### Volume per atom, refractive index and Young's modulus calculated for crystals that contain sodium

Calculations with PBE in VASP give the volume per atom, refractive index and Young's modulus of the 13 crystals that contain sodium listed in the table below.

| crystal | volume per atom (Å³) | long-wavelength refractive index | Young's modulus (GPa) |
|---|---|---|---|
| Cs2Na2TeS (P2_1/m) | 36.18 | 2.032 | 21.2 |
| NaI (rock salt) | 34.82 | 1.823 | 21.8 |
| Na3LiBrCl3 (R3m) | 29.10 | 1.493 | 11.1 |
| Na4Br3F (Pm-3m) | 24.72 | 1.608 | 32.0 |
| Na8S3O (Pm-3m) | 21.29 | 1.877 | 41.5 |
| RbNaH2O2 (Pm) | 17.20 | 1.484 | 15.2 |
| NaBeAs (half-Heusler) | 16.70 | 3.153 | 62.1 |
| Na4SeSO8 (F222) | 13.93 | 1.532 | 52.2 |
| NaTi2BiO6 (P4mm) | 13.33 | 2.280 | 58.2 |
| Na2NbSbO6 (Fm-3m) | 12.44 | 2.140 | 260.4 |
| Na2LiRh3O6 (C2/m) | 10.73 | 2.632 | 154.8 |
| NaLiNb2O4 (P-3m1) | 10.44 | 2.890 | 242.9 |
| NaLi3H4 (Pmmm) | 9.63 | 1.956 | 71.1 |

The volume per atom tends to run against the Young's modulus. Crystals whose Young's modulus is higher mostly show a smaller volume per atom, though not in every case. Na2NbSbO6 is an exception: its Young's modulus is higher than that of NaLi3H4 (260.4 GPa against 71.1 GPa), yet its volume per atom is larger, 12.44 Å³ against 9.63 Å³. It is useful to split the table. The 7 crystals that contain oxygen average 117.9 GPa in Young's modulus, while the others average 36.5 GPa.